Calculated mean nearest-neighbour distance, energy above the bulk and minimum direct gap of sheets that contain bismuth

This table collects calculated mean nearest-neighbour distance, energy above the bulk and minimum direct gap for 7 sheets that contain bismuth, obtained with rev-vdW-DF2 as implemented in CP2K 2026.2.

| crystal | form | mean nearest-neighbour distance (Å) | energy above the bulk (J/m²) | minimum direct gap (eV) |
|---|---|---|---|---|
| GeBiSbS4 | 2 layers | 2.7433 | 0.4 | 0.55 |
| BiSbSe3 | 3 layers | 2.9090 | 0.4 | 0.30 |
| PbBi2Se4 | single layer | 2.9836 | 0.4 | 1.18 |
| Bi2TeSe2 | single layer | 2.9884 | 0.4 | 1.17 |
| ScGeBiTe4 | single layer | 2.9906 | 0.4 | 0.97 |
| BiSbTe3 | 2 layers | 3.1126 | 0.4 | 0.51 |
| SnBiSbTe4 | single layer | 3.1281 | 0.4 | 0.93 |

At 3.1281 Å, the mean nearest-neighbour distance of SnBiSbTe4 is the largest in the table, while GeBiSbS4 has the smallest, 2.7433 Å. Sorting the entries by mean nearest-neighbour distance gives no recognizable pattern in the minimum direct gap.